Calculated densities of states near the Fermi level of crystals of space group Amm2

The following table holds calculated values. It gives the densities of states near the Fermi level for 16 crystals of space group Amm2. The calculations used r2SCAN in VASP 6.6.1. Before these calculations, the structures were relaxed with another method. That method was PBE. The column for mean atomic mass needs no calculation. It is taken from the chemical formula.

| crystal | DOS within 0.2 eV of the Fermi level (states/eV per atom) | mean atomic mass (u) |
|---|---|---|
| LiAg3Pd2H4 | 0.11 | 55 |
| In3BiAs3P | 0.17 | 101 |
| ZrTiSi4 | 0.21 | 42 |
| Ni3Pd2PtSi3 | 0.24 | 74 |
| IrWO5 | 0.24 | 65 |
| RuWO5 | 0.24 | 52 |
| Ta2SiGe3 | 0.27 | 101 |
| FeNiB2 | 0.28 | 34 |
| Au4SnPbP4 | 0.33 | 124 |
| Na2Ta2P3Cl3 | 0.33 | 61 |
| Zr3Ru2WSi3 | 0.36 | 83 |
| Y2GaPb2As | 0.37 | 123 |
| Ga2NiAg | 0.40 | 77 |
| TiAl4Mo | 0.41 | 42 |
| Ga2CoAg | 0.43 | 77 |
| LaNiC2 | 0.48 | 55 |

The mean atomic mass does not follow the density of states near the Fermi level in any clear way here. The highest density of states near the Fermi level belongs to LaNiC2. The lowest density of states near the Fermi level belongs to LiAg3Pd2H4. The mean density of states near the Fermi level is 0.40 states/eV per atom for the 3 crystals that contain gallium. It is 0.28 states/eV per atom for all other crystals.